Calculated with r2SCAN+rVV10 in VASP: density of states near the Fermi level and density of 8 crystals that contain copper. Unlike the other columns, the mean atomic mass needs no calculation. The formula fixes it.

```
crystal,structure,DOS within 0.2 eV of the Fermi level (states/eV per atom),mean atomic mass (u),density (g/cm³)
ZnCuN,half-Heusler,0.1,47.64,7.3
GaCuO2,P4mm,0.3,41.32,5.7
Cu2Pt,I4/mmm,0.3,107.39,14.1
TiCu4Ag,F-43m,0.6,68.32,8.7
InCuAgPd,F-43m,0.3,98.16,10.3
LaCuO3,cubic perovskite,0.2,50.09,7.4
Al2Cu,I4/mmm,0.4,39.17,4.6
Cu3Sn,Pmmn,0.3,77.34,9.2
```

Without exception, ranking by density repeats the ranking by mean atomic mass.